For 10 tin-doped crystals, we calculated the distance to the site's neighbours and change in volume per atom with SevenNet-l3i5+D3(BJ), using SevenNet. The results are given below.

```
crystal	crystal structure	defect	mean distance to neighbours (Å)	change in volume (%)
Al5As4P	I-4m2	Sn-doped, cell of 50 atoms	2.63	1.200
GaSe	P6_3/mmc	Sn-doped, cell of 32 atoms	2.62	1.093
Ga3InSe2S2	P3m1	Sn-doped, cell of 32 atoms	2.61	0.925
Ga2TeS2	I4_1md	Sn-doped, cell of 30 atoms	2.60	1.335
Ga3InS4	P3m1	Sn-doped, cell of 32 atoms	2.53	1.229
CaP	P-62m	Sn-doped, cell of 36 atoms	2.45	2.239
ScInN2	P3m1	Sn-doped, cell of 36 atoms	2.10	3.462
Al3GaO6	R3	Sn-doped, cell of 40 atoms	2.09	2.806
Al2B3N5	Cm	Sn-doped, cell of 30 atoms	2.01	2.383
SiO2	P1	Sn-doped, cell of 48 atoms	1.94	2.209
```

The distance to the site's neighbours mostly decreases as the change in volume per atom increases. Sn-doped ScInN2 departs from this trend. Its change in volume per atom is larger than that of Sn-doped SiO2 (3.462 % against 2.209 %), yet its distance to the site's neighbours is larger (2.10 Å against 1.94 Å). Separating the 3 crystals that contain sulfur from the rest gives a mean change in volume per atom of 1.163 % for this group and 2.199 % for the remainder. Sn-doped ScInN2 has the largest change in volume per atom in the table, and Sn-doped Ga3InSe2S2 has the smallest change in volume per atom. Sn-doped CaP and Sn-doped SiO2 have nearly the same change in volume per atom (2.239 % and 2.209 %) but clearly different values of the distance to the site's neighbours (2.45 Å and 1.94 Å).